The following table gives calculated mean nearest-neighbour distance and density of states near the Fermi level for 12 sheets that contain tellurium. The calculations used LDA as implemented in SIESTA 5.4.2.

```
crystal                              form  mean nearest-neighbour distance (Å)  DOS within 0.2 eV of the Fermi level (states/eV per atom)
CoTe2       parallel, Te over a deeper Te                                 2.51                                                       0.63
HfPtTe2S2                    single layer                                 2.52                                                       0.38
TiPtTe2Se2                   single layer                                 2.54                                                       0.21
Ga2TeSe2                     single layer                                 2.59                                                       0.27
HfPtTe2Se2                       2 layers                                 2.61                                                       0.28
PtTe              turned 180°, Te over Te                                 2.61                                                       0.45
HfTeSe2                      single layer                                 2.67                                                       0.16
ReWTe4                       single layer                                 2.70                                                       0.33
ZrTeSe                       single layer                                 2.73                                                       0.25
CdSnTeSe                     single layer                                 2.74                                                       0.26
GaIn2Te4                         2 layers                                 2.77                                                       0.47
HfTe2                        single layer                                 2.85                                                       0.29
```

Of all entries, the largest mean nearest-neighbour distance belongs to HfTe2 (2.85 Å) and the smallest mean nearest-neighbour distance to CoTe2 (2.51 Å). The table shows no clear relation between the density of states near the Fermi level and the mean nearest-neighbour distance.